Table: Fermi velocity and elastic constant C33 of crystals of space group P4/mmm

I've put the Fermi velocity and elastic constant C33 of 7 crystals of space group P4/mmm into the table below. The figures come from PBEsol calculations run in VASP.

```
crystal  mean Fermi velocity (×10⁵ m/s)  C33 (GPa)
Ta3Nb                              5.20     285.46
NbRh                               6.16     406.55
PtWMo2                             6.04     392.46
TaRh                               6.26     428.78
TiAlC2                             4.28     387.12
Al2RhMo                            5.73     317.71
Sc2AlCo                            3.72     102.69
```

Broadly, the higher the elastic constant C33, the higher the Fermi velocity, though the rule is not strict. There are exceptions, such as TiAlC2 compared with Ta3Nb. The elastic constant C33 is higher for TiAlC2, at 387.12 GPa rather than 285.46 GPa, and yet the Fermi velocity is lower, at 4.28 ×10⁵ m/s rather than 5.20 ×10⁵ m/s.

PtWMo2 and TiAlC2 have almost the same elastic constant C33 (392.46 GPa and 387.12 GPa), but their Fermi velocity differs clearly (6.04 ×10⁵ m/s against 4.28 ×10⁵ m/s). The Fermi velocity is highest for TaRh, at 6.26 ×10⁵ m/s, and lowest for Sc2AlCo, at 3.72 ×10⁵ m/s.